Aluminium-doped crystals that contain germanium: calculated change in volume per atom and distance to the site's neighbours

For 18 aluminium-doped crystals that contain germanium, the change in volume per atom and distance to the site's neighbours were computed with GFN1-xTB. The program used was tblite 0.8.0. The table summarises the results.

| crystal | crystal structure | defect | change in volume (%) | mean distance to neighbours (Å) |
|---|---|---|---|---|
| Si3Ge4Sn | Amm2 | Al-doped, −2% biaxial strain in the (001) plane, cell of 32 atoms | 0.041 | 2.48 |
| Si3Ge2Sn | P3m1 | Al-doped, cell of 24 atoms | 0.744 | 2.50 |
| Si7Ge3 | Cm | Al-doped, cell of 30 atoms | 0.691 | 2.48 |
| Si5GeSn2 | Pm | Al-doped, cell of 32 atoms | -0.007 | 2.50 |
| Si5Ge6Sn | Pmm2 | Al-doped, cell of 24 atoms | 0.845 | 2.50 |
| SiGe5C2 | P-42m | Al-doped, cell of 32 atoms | 0.786 | 2.41 |
| Si3Ge5Sn2 | Imm2 | Al-doped, cell of 30 atoms | 0.393 | 2.45 |
| Si3Ge3Sn2 | Cm | Al-doped, cell of 32 atoms | -1.136 | 2.47 |
| SiGe4Sn3 | P-43m | Al-doped, cell of 32 atoms | -1.177 | 2.47 |
| Ge3Sn | Pmn2_1 | Al-doped, cell of 32 atoms | -0.961 | 2.49 |
| Si4Ge5Sn | R3m | Al-doped, cell of 30 atoms | 0.671 | 2.52 |
| SiGe | R3m | Al-doped, +2.4% biaxial strain in the (0001) plane, cell of 32 atoms | 0.395 | 2.50 |
| SiGe7 | R3m | Al-doped, cell of 32 atoms | 0.703 | 2.50 |
| SiGe2 | C2/m | Al-doped, +0.5% biaxial strain in the (001) plane, cell of 36 atoms | 0.344 | 2.48 |
| GeSiC2 | R3m | Al-doped, cell of 28 atoms | 1.112 | 2.09 |
| Si3Ge5 | Cm | Al-doped, cell of 32 atoms | 0.544 | 2.49 |
| SiGe4 | R3m | Al-doped, cell of 30 atoms | 0.406 | 2.51 |
| SiGe5 | P3m1 | Al-doped, cell of 24 atoms | 0.945 | 2.51 |

We find no clear connection between distance to the site's neighbours and change in volume per atom among these crystals. Among these crystals, the change in volume per atom is largest for Al-doped GeSiC2 and smallest for Al-doped SiGe4Sn3, with values of 1.112 % and -1.177 % respectively. A similar distance to the site's neighbours does not imply a similar change in volume per atom, as Al-doped SiGe4Sn3 (2.47 Å, -1.177 %) and Al-doped SiGe2 (2.48 Å, 0.344 %) show.